Results for crystals that contain copper: density of states near the Fermi level and Fermi velocity

For 14 crystals that contain copper I calculated the density of states near the Fermi level and Fermi velocity with LDA, using CP2K, and the following table sets out the results. The crystal structures had been relaxed beforehand with a different method, PBEsol.

```
crystal                DOS within 0.2 eV of the Fermi level (states/eV per atom)  mean Fermi velocity (×10⁵ m/s)
ZrCu (CsCl type)                                                            1.34                             3.1
CoCu2Ag (P3m1)                                                              1.32                             2.3
TiCu (P4/mmm)                                                               1.21                             3.9
ZrCu (R-3m)                                                                 1.03                             4.0
CoCu (Cmmm)                                                                 0.99                             3.3
CoCu (C2/m)                                                                 0.84                             3.1
CuO (P4_2/mmc)                                                              0.53                             3.1
NiCu3 (C2/m)                                                                0.51                             5.2
Al2CoCu (P4/mmm)                                                            0.49                             4.4
InCu (CsCl type)                                                            0.39                            11.3
CuSn (NiAs type)                                                            0.33                            11.8
MgCuSn (half-Heusler)                                                       0.32                            10.6
CuAg (P3m1)                                                                 0.28                            11.4
Cu3Sn (Fm-3m)                                                               0.21                            12.6
```

If I compare two crystals from the table, the one with the higher Fermi velocity more often than not has the lower density of states near the Fermi level. Not every pair fits. For TiCu and CoCu (C2/m) the Fermi velocity is 3.9 ×10⁵ m/s and 3.1 ×10⁵ m/s, the density of states near the Fermi level 1.21 states/eV per atom and 0.84 states/eV per atom, so TiCu has the higher density of states near the Fermi level in spite of its higher Fermi velocity. Another exception I want to point out is ZrCu (R-3m) against CuO: ZrCu (R-3m) has the higher Fermi velocity (4.0 ×10⁵ m/s versus 3.1 ×10⁵ m/s), but its density of states near the Fermi level of 1.03 states/eV per atom is higher than the 0.53 states/eV per atom of CuO. Splitting the table into the 3 crystals that contain tin and the rest, I find mean values of density of states near the Fermi level of 0.29 states/eV per atom and 0.81 states/eV per atom. If we sort the table by density of states near the Fermi level, Cu3Sn comes at one end with 0.21 states/eV per atom and ZrCu (CsCl type) at the other with 1.34 states/eV per atom.